## A table of crystals of space group I-42m: density, band gap and mean nearest-neighbour distance

The table below lists the density, band gap and mean nearest-neighbour distance of 18 crystals of space group I-42m, all calculated with r2SCAN in VASP.

<table>
<tr><th>crystal</th><th>density (g/cm³)</th><th>band gap (eV)</th><th>mean nearest-neighbour distance (Å)</th></tr>
<tr><td>MnCu2GeTe4</td><td>5.699</td><td>0.0</td><td>2.60</td></tr>
<tr><td>In4AsPN2</td><td>5.923</td><td>0.0</td><td>2.32</td></tr>
<tr><td>GaInAu2S4</td><td>6.493</td><td>0.0</td><td>2.38</td></tr>
<tr><td>KLaNb2O6</td><td>5.872</td><td>0.0</td><td>2.15</td></tr>
<tr><td>NaScRu2O6</td><td>5.506</td><td>0.0</td><td>2.01</td></tr>
<tr><td>Cu2HgCl4</td><td>4.650</td><td>0.2</td><td>2.35</td></tr>
<tr><td>Cu2HgSiSe4</td><td>6.182</td><td>0.2</td><td>2.38</td></tr>
<tr><td>SrAl2PbO6</td><td>6.967</td><td>0.2</td><td>2.00</td></tr>
<tr><td>BaAg2GeSe4</td><td>5.724</td><td>0.4</td><td>2.58</td></tr>
<tr><td>Sc2GaInCd2C4</td><td>5.576</td><td>0.6</td><td>2.33</td></tr>
<tr><td>ScTi2AuO6</td><td>6.595</td><td>1.1</td><td>2.04</td></tr>
<tr><td>B4AsP3</td><td>3.616</td><td>1.4</td><td>1.97</td></tr>
<tr><td>ZnAg2SiS4</td><td>4.381</td><td>1.7</td><td>2.27</td></tr>
<tr><td>ScTi2AgO6</td><td>5.288</td><td>1.8</td><td>2.03</td></tr>
<tr><td>ZrTi3O8</td><td>4.882</td><td>2.9</td><td>1.90</td></tr>
<tr><td>Rb3TaO8</td><td>4.671</td><td>3.8</td><td>1.88</td></tr>
<tr><td>K2CaSiO4</td><td>2.685</td><td>3.9</td><td>1.98</td></tr>
<tr><td>LuYAl2O6</td><td>6.923</td><td>4.3</td><td>1.96</td></tr>
</table>

For mean nearest-neighbour distance, MnCu2GeTe4 sits at the upper end of the table with 2.60 Å and Rb3TaO8 at the lower end with 1.88 Å. As a loose trend, the mean nearest-neighbour distance is smaller in those crystals whose band gap is larger. The trend is not without exceptions. The band gap of BaAg2GeSe4 is larger than that of KLaNb2O6, 0.4 eV compared with 0.0 eV, but the mean nearest-neighbour distance of BaAg2GeSe4 is larger: 2.58 Å against 2.15 Å. Whether all of these crystals can be made is a question that calculations of this sort leave open. Some have never existed outside a computer.